# Comparing crystals of two elements by effective electron mass, volume per atom and formation energy

The table below lists the effective electron mass, volume per atom and formation energy of 8 crystals of two elements. All values were calculated with r2SCAN in VASP.

```
crystal,electron mass (mₑ),volume per atom (Å³),formation energy (eV/atom)
B6Bi (R-3m),0.2,10.772,0.16
SiC (zinc blende),0.3,10.326,-0.36
Rb3Sb (Fm-3m),0.2,43.345,-0.50
Nb2S5 (Pbam),0.5,26.873,-0.79
TlCl (rock salt),0.4,33.239,-1.16
In2O3 (C2/m),0.2,13.268,-1.79
LiCl (rock salt),0.5,16.496,-2.08
ZrO2 (Pnma),1.2,21.227,-3.58
```

As a general tendency, the effective electron mass and the formation energy move in opposite directions: crystals whose effective electron mass is larger usually have a lower formation energy. One exception is SiC compared with In2O3: its effective electron mass is larger, 0.3 mₑ against 0.2 mₑ, but its formation energy of -0.36 eV/atom is higher than the -1.79 eV/atom of In2O3.